## The band gaps of crystals of three elements

Using VASP and TASK, we calculated the band gaps for 11 crystals of three elements, and the table shows the results. Before these calculations, the structures had been relaxed with r2SCAN. Mean atomic masses need no calculations of this kind, since the formula fixes them.

\begin{tabular}{lrrr}
\hline
crystal & structure & mean atomic mass (u) & band gap (eV) \\
\hline
GaB2Sb3 & P3m1 & 76.1 & 0.2 \\
TiMn2Ga5 & I4/mmm & 63.3 & 0.0 \\
Ba4Ta2O9 & P6\_3/m & 70.3 & 5.5 \\
BSi2Sb & I-42d & 47.2 & 0.0 \\
Zr3WO8 & P1 & 48.8 & 0.0 \\
Pb3TeSe2 & C2/c & 151.2 & 1.5 \\
CsNbO3 & P4mm & 54.8 & 2.5 \\
B6Sb5P & P31m & 58.7 & 1.1 \\
Cd3SiO & Imma & 76.3 & 0.0 \\
CaCd3F8 & Pm-3m & 44.1 & 6.1 \\
Cd3HgSe4 & Cm & 106.7 & 1.3 \\
\hline
\end{tabular}

In this table, band gap and mean atomic mass show no clear connection.